Crystals that contain oxygen: lattice thermal conductivity at 300 K and elastic constant C13

Below you'll find 16 crystals that contain oxygen with their lattice thermal conductivity at 300 K and elastic constant C13. These are calculated values. The method was PET-OMat-S, run in UPET.

| crystal | lattice thermal conductivity at 300 K (W/(m K)) | C13 (GPa) |
|---|---|---|
| AlBO3 (R-3c) | 35.10 | 86.00 |
| RbAlC2O6 (R-3) | 3.56 | 33.26 |
| CaAs2O6 (P-31m) | 12.31 | 50.12 |
| ScGaIn2O6 (P-6m2) | 10.13 | 101.31 |
| ZnO (wurtzite) | 47.31 | 89.93 |
| SnO2 (rutile) | 34.48 | 126.81 |
| MgAlInO4 (R3m) | 17.93 | 104.08 |
| MgTiO3 (R-3) | 8.91 | 81.74 |
| CsAlC2O6 (R-3) | 2.90 | 34.05 |
| AlGaIn2O6 (P-6m2) | 16.08 | 121.13 |
| SiO2 (rutile) | 65.62 | 178.68 |
| InCuO2 (R-3m) | 19.17 | 89.52 |
| AlCuO2 (R-3m) | 47.20 | 81.64 |
| LiTaO3 (R3c) | 5.77 | 81.01 |
| MgGeO3 (R-3) | 12.36 | 76.90 |
| GeO2 (P3_221) | 7.16 | 23.19 |

Crystals with a higher lattice thermal conductivity at 300 K mostly have a higher elastic constant C13 as well. It is a tendency, not a strict rule. Compare AlCuO2 with ScGaIn2O6. AlCuO2 has the higher lattice thermal conductivity at 300 K of the two, 47.20 W/(m K) against 10.13 W/(m K). Its elastic constant C13 is still lower, 81.64 GPa against 101.31 GPa. SiO2 comes out with the highest lattice thermal conductivity at 300 K, 65.62 W/(m K). At the other end is CsAlC2O6, with 2.90 W/(m K).